Crystals of space group R-3m: mean nearest-neighbour distance, density of states near the Fermi level and formation energy

Here 9 crystals of space group R-3m are set side by side by their mean nearest-neighbour distance, density of states near the Fermi level and formation energy. Every value was computed with PBE using VASP.

```
crystal     mean nearest-neighbour distance (Å)  DOS within 0.2 eV of the Fermi level (states/eV per atom)  formation energy (eV/atom)
TiTaO4                                    2.092                                                       0.71                       -2.64
GaInBi2                                   3.035                                                       0.64                        0.09
Rh3Sn2S2                                  2.460                                                       0.62                       -0.50
Ni4CuAgSn2                                2.573                                                       0.56                       -0.09
ZrTi3N4                                   2.156                                                       0.41                       -1.70
ZrHf2Nb2N5                                2.242                                                       0.37                       -1.46
BaAu4Bi2                                  2.975                                                       0.34                       -0.26
AlCu2Ag                                   2.557                                                       0.28                       -0.08
TiSnN2                                    2.234                                                       0.17                       -0.43
```

There is a general trend linking the two properties. Crystals whose mean nearest-neighbour distance is larger mostly have a formation energy that is higher too. Not every crystal follows suit. Although BaAu4Bi2 exceeds AlCu2Ag in mean nearest-neighbour distance, with 2.975 Å against 2.557 Å, its formation energy of -0.26 eV/atom is lower than that of AlCu2Ag, which is -0.08 eV/atom. Averaged over the 3 crystals that contain titanium, the formation energy comes to -1.59 eV/atom. The remaining crystals average -0.38 eV/atom.